### Computed volume per atom and density for crystals of space group P-6m2

Values for volume per atom and density of 10 crystals of space group P-6m2 come from PBE calculations run in VASP. The mean atomic mass needs no calculation, just the formula.

```
crystal  volume per atom (Å³)  mean atomic mass (u)  density (g/cm³)
Al2W3                    17.7                121.10             11.4
AlP5                     14.8                 30.31              3.4
TaBiO                    17.8                135.31             12.6
InBiO                    22.3                113.27              8.4
In2SbN3                  18.1                 65.57              6.0
Zr3S2                    19.8                 67.56              5.7
Mg3Te2O                  22.8                 57.35              4.2
Al3B2Sb                  16.6                 37.39              3.7
Ta2Bi2O                  21.5                159.17             12.3
ZnInO                    17.8                 65.40              6.1
```

TaBiO tops the table in density with 12.6 g/cm³, while AlP5 sits at the bottom with 3.4 g/cm³. The density and the mean atomic mass tend to move together: higher density, higher mean atomic mass. Compare ZnInO and Zr3S2: the density of ZnInO is higher (6.1 g/cm³ against 5.7 g/cm³), while its mean atomic mass is lower (65.40 u against 67.56 u). Although the atoms of Zr3S2 are heavier, each takes up 19.8 Å³ compared with 17.8 Å³ in ZnInO. Density is mean atomic mass divided by volume per atom, so Zr3S2 ends up the less dense of the two.